We take 10 crystals of space group Pmm2 and compare their densities of states near the Fermi level, calculated with rSCAN using VASP. The crystal structures were relaxed beforehand with PBE, a different method from the one used here. The mean atomic mass is not a calculated result. It follows directly from the formula.

```
crystal,DOS within 0.2 eV of the Fermi level (states/eV per atom),mean atomic mass (u)
Au5PdSn2,0.279,166
Hf2Ti2CN3,0.364,63
TiNi3Ir3W,0.549,123
NiPdPtRu3,1.413,111
InB3Sb4,0.156,79
Cu5PdSn2,0.293,83
Ni5PdSn2,0.612,80
CuAg5Sn2,0.272,105
TiNi3Ru3W,0.911,89
HfVSiGe,0.538,83
```

There is no clear pattern between mean atomic mass and density of states near the Fermi level across these crystals. NiPdPtRu3 has the highest density of states near the Fermi level in the table, 1.413 states/eV per atom, while InB3Sb4 has the lowest, 0.156 states/eV per atom. Split the table: the 4 crystals that contain nickel average 0.871 states/eV per atom in density of states near the Fermi level, the remaining ones 0.317 states/eV per atom.